**Calculated minimum optical phonon frequency, density and maximum zone-centre phonon frequency without LO shift for crystals of space group P6/mmm that contain silicon**

For 6 crystals of space group P6/mmm that contain silicon, minimum optical phonon frequency, density and maximum zone-centre phonon frequency without LO shift were calculated with PBE in VASP 6.6.1 and are given in the table.

| crystal | min. optical phonon at Γ (cm⁻¹) | density (g/cm³) | max. phonon at Γ, no LO shift (cm⁻¹) |
|---|---|---|---|
| LiHgSi12 | −163 | 2.164 | 568 |
| YSi2 | 129 | 4.178 | 396 |
| BaSi2 | −36 | 4.181 | 384 |
| Ni6MoSi6 | −71 | 6.611 | 460 |
| LaFe3Si2 | 83 | 6.716 | 404 |
| LaRu3Si2 | 37 | 8.183 | 410 |

In most pairs of crystals, the one with the higher minimum optical phonon frequency had the lower maximum zone-centre phonon frequency without LO shift. Against this tendency, LaFe3Si2 had a higher minimum optical phonon frequency than BaSi2 (83 cm⁻¹ and −36 cm⁻¹) but a higher maximum zone-centre phonon frequency without LO shift (404 cm⁻¹ and 384 cm⁻¹). The highest maximum zone-centre phonon frequency without LO shift was found for LiHgSi12, at 568 cm⁻¹. The lowest maximum zone-centre phonon frequency without LO shift was that of BaSi2, at 384 cm⁻¹. Phonon frequencies below zero in this table were imaginary frequencies written with a minus sign. They indicated that the structure, in the form computed, was not stable.